# Crystals of two elements: volume per atom and density

The table lists the volume per atom and density of 8 crystals of two elements, which we calculate with PBE in the unnamed code. Unlike the other columns, the mean atomic mass depends only on the formula.

```
crystal             volume per atom (Å³)  density (g/cm³)  mean atomic mass (u)
Al4Cl (Cmmm)                       22.56             2.11                 28.68
KF (I4/mmm)                        19.87             2.43                 29.05
ZnSe (P-6m2)                       22.76             5.27                 72.18
In3O (P6/mmm)                      26.17             5.72                 90.11
Sr3Rh (I4/mmm)                     32.85             4.62                 91.44
Nb2W (P4_2/mnm)                    21.97             9.31                123.22
Tl3Cu (Cu3Au type)                 26.22            10.71                169.17
HgOs (rock salt)                   19.89            16.31                195.41
```

Across the table, the volume per atom gives no clear guide to the mean atomic mass. Despite a similar volume per atom, 19.87 Å³ for KF and 19.89 Å³ for HgOs, the two differ clearly in the mean atomic mass: 29.05 u against 195.41 u. At 32.85 Å³, the volume per atom of Sr3Rh exceeds that of every other crystal here, and at 19.87 Å³, the volume per atom of KF falls below all the rest.